Computed substitution energy and density of states near the Fermi level for platinum-doped crystals

We calculated the substitution energy and density of states near the Fermi level of 7 platinum-doped crystals with PBEsol, using CP2K, and the results are given below.

```
crystal     crystal structure                                                               defect  substitution energy (eV)  DOS within 0.4 eV of the Fermi level (states/eV per atom)
OsB2                     Pmmn                                           Pt-doped, cell of 24 atoms                       1.6                                                        0.3
Ir                        hcp                                           Pt-doped, cell of 36 atoms                       0.3                                                        1.1
CoSi2                    R-3m    Pt-doped, −1% biaxial strain in the (111) plane, cell of 24 atoms                       0.1                                                        0.3
CoNi2Si6                P-3m1                                           Pt-doped, cell of 36 atoms                       0.0                                                        0.2
Nb3Au                   Pm-3n                                           Pt-doped, cell of 32 atoms                      −1.1                                                        1.1
Hf2Cu                  I4/mmm  Pt-doped, −0.8% biaxial strain in the (001) plane, cell of 27 atoms                      −2.0                                                        0.5
Al6CoCu2Ag               P3m1                                           Pt-doped, cell of 30 atoms                      −2.2                                                        0.2
```

In this set, the density of states near the Fermi level did not follow the substitution energy in any recognisable pattern. For substitution energy, the extremes were Pt-doped OsB2 at 1.6 eV and Pt-doped Al6CoCu2Ag at −2.2 eV. The defects carried no charge. Their energies assumed atoms were exchanged with the pure elements.